Density and band gap for crystals of space group P-4m2

The density and band gap of 7 crystals of space group P-4m2 in this table come from LDA calculations in SIESTA.

```
crystal     density (g/cm³)  band gap (eV)
MnZn3Be3Co              6.9           0.00
ScInN2                  5.3           1.42
In2SbAs                 5.7           0.00
Ga2BiSb                 6.6           0.00
ScAlN2                  3.5           2.00
Si7Sn                   3.0           0.19
ScGaN2                  4.7           2.08
```

Where the density is higher, the band gap is usually smaller. ScGaN2 does not fit this trend. Its density is higher than that of Si7Sn (4.7 g/cm³ against 3.0 g/cm³), yet its band gap is larger (2.08 eV against 0.19 eV). The 3 crystals that contain scandium have a mean band gap of 1.83 eV, the others one of 0.05 eV. Replacing one element by the next in its group does not shift the band gap steadily: ScAlN2 2.00 eV, ScGaN2 2.08 eV, ScInN2 1.42 eV.